### Data brief on crystals that contain oxygen: maximum zone-centre phonon frequency without LO shift, basal-plane lattice thermal conductivity at 300 K and minimum optical phonon frequency

I ran r2SCAN calculations in VASP on 11 crystals that contain oxygen, and the table below collects their maximum zone-centre phonon frequency without LO shift, basal-plane lattice thermal conductivity at 300 K and minimum optical phonon frequency. The mean atomic mass is not a calculated result. It follows directly from the formula.

| crystal | structure | max. phonon at Γ, no LO shift (cm⁻¹) | basal-plane lattice thermal conductivity at 300 K (W/(m K)) | min. optical phonon at Γ (cm⁻¹) | mean atomic mass (u) |
|---|---|---|---|---|---|
| NbAlO4 | I-4m2 | 711.1 | 17.75 | 178 | 30.6 |
| CaAlBiO | P6_3mc | 779.7 | 2.61 | 44 | 73.0 |
| KAs4BrO6 | P6/mmm | 813.1 | 4.55 | 34 | 42.9 |
| TiO2 | I4_1/amd | 638.7 | 13.68 | 153 | 26.6 |
| GaInAg2O4 | P-3m1 | 669.0 | 11.97 | 13 | 58.0 |
| KAs4IO6 | P6/mmm | 794.9 | 4.94 | 42 | 46.8 |
| Mg3Cd2O5 | R-3m | 622.5 | 9.93 | 76 | 37.8 |
| NbGaO4 | I-4m2 | 679.5 | 9.87 | 125 | 37.8 |
| CaAlSbO | P6_3mc | 785.3 | 3.81 | 57 | 51.2 |
| NbInO4 | I-4m2 | 663.4 | 5.56 | 46 | 45.3 |
| MgCd2O3 | P-3m1 | 522.2 | 6.52 | 98 | 49.5 |

The basal-plane lattice thermal conductivity at 300 K is highest for NbAlO4 and lowest for CaAlBiO, at 17.75 W/(m K) and 2.61 W/(m K) respectively. Crystals with a higher basal-plane lattice thermal conductivity at 300 K mostly have a lower mean atomic mass, though not in every case.

I note an exception in GaInAg2O4 and KAs4BrO6. The basal-plane lattice thermal conductivity at 300 K is 11.97 W/(m K) for GaInAg2O4 and 4.55 W/(m K) for KAs4BrO6, and the mean atomic mass is 58.0 u and 42.9 u, so the mean atomic mass of GaInAg2O4 is higher. I see a steady fall of the basal-plane lattice thermal conductivity at 300 K in the series NbAlO4 17.75 W/(m K), NbGaO4 9.87 W/(m K), NbInO4 5.56 W/(m K), where one element moves down its group.